### Crystals that contain sodium and their calculated band gap, density and effective electron mass

The table below gives the band gap, density and effective electron mass of 14 crystals that contain sodium, as calculated with PBEsol in VASP 6.6.1.

```
crystal                band gap (eV)  density (g/cm³)  electron mass (mₑ)
Na2ClF (P4/mmm)                 5.17              2.3                 0.5
KNaSeO4 (P-3m1)                 3.58              3.2                 0.5
NaHO (R3m)                      3.38              2.2                 0.4
Na4BrCl3 (P4/mmm)               3.00              2.7                 0.3
Na2Li2AgBr2Cl3 (Imm2)           2.83              3.4                 0.4
NaLi3O4 (C2/m)                  1.98              2.4                 1.0
NaO (Immm)                      1.89              2.5                 0.7
NaSn2BiO6 (P4/mmm)              1.75              7.1                 0.4
NaSrAs (half-Heusler)           1.27              3.4                 0.2
NaAlTe2 (I4/mcm)                1.23              4.5                 0.3
KNaAlGaTe4 (I222)               0.78              4.7                 0.3
NaLi3ScNbN4 (Pm)                0.70              3.6                 0.5
K5NaAu2O2 (I4/mmm)              0.64              4.0                 0.3
Na4ZrSnSe6 (P1)                 0.64              4.4                 0.3
```

Of the crystals in the table, NaSn2BiO6 has the highest density, at 7.1 g/cm³, and NaHO the lowest, at 2.2 g/cm³. Taken as a whole, the table shows a smaller band gap for crystals whose density is higher. The tendency does not hold for NaSn2BiO6 and NaLi3ScNbN4. With a density of 7.1 g/cm³, NaSn2BiO6 lies above NaLi3ScNbN4 at 3.6 g/cm³, yet the band gap of NaSn2BiO6 is larger, with 1.75 eV against 0.70 eV. A further exception is found in KNaSeO4 and NaLi3O4: KNaSeO4 has the higher density (3.2 g/cm³ against 2.4 g/cm³), yet its band gap (3.58 eV) is larger than that of NaLi3O4 (1.98 eV). Band gaps calculated with PBEsol are usually smaller than the measured values.